Computed density, density of states near the Fermi level, mean nearest-neighbour distance and formation energy of crystals that contain ruthenium

The table below lists the density, density of states near the Fermi level, mean nearest-neighbour distance and formation energy of 12 crystals that contain ruthenium, calculated with PBE in Quantum ESPRESSO.

| crystal | density (g/cm³) | DOS within 0.2 eV of the Fermi level (states/eV per atom) | mean nearest-neighbour distance (Å) | formation energy (eV/atom) |
|---|---|---|---|---|
| ZrNb2Ru2N5 (Imm2) | 8.59 | 0.5 | 2.16 | -0.52 |
| RuMoN2 (P-3m1) | 9.38 | 0.9 | 2.16 | 0.12 |
| Ti4Ru2CN (P-3m1) | 6.95 | 0.5 | 2.24 | -0.84 |
| Co2PtRuSi4 (R-3m) | 8.73 | 0.5 | 2.45 | -0.33 |
| Al3Cu3Ru2 (P-6m2) | 6.73 | 0.5 | 2.46 | -0.13 |
| IrRuGe2 (Pmc2_1) | 11.96 | 0.4 | 2.50 | -0.26 |
| Fe2NiRu (P4/mmm) | 9.07 | 1.6 | 2.51 | 0.13 |
| Mn3Ru3Ge2 (Amm2) | 9.49 | 0.9 | 2.57 | -0.02 |
| NiRuGe2 (P4/mmm) | 9.37 | 0.6 | 2.58 | -0.11 |
| Ti2Cu3RuW2 (I4mm) | 10.85 | 0.8 | 2.59 | 0.02 |
| Zr3Ru2WSi3 (Amm2) | 8.43 | 0.4 | 2.59 | -0.83 |
| TiTaRu4 (F-43m) | 11.31 | 1.3 | 2.68 | -0.10 |

Fe2NiRu came out with the highest formation energy, 0.13 eV/atom. At the other end, Ti4Ru2CN gave -0.84 eV/atom. A higher density of states near the Fermi level mostly went together with a higher formation energy. The trend did not hold for Ti4Ru2CN compared with IrRuGe2. Although Ti4Ru2CN had the higher density of states near the Fermi level (0.5 states/eV per atom versus 0.4 states/eV per atom), its formation energy (-0.84 eV/atom) was lower than that of IrRuGe2 (-0.26 eV/atom).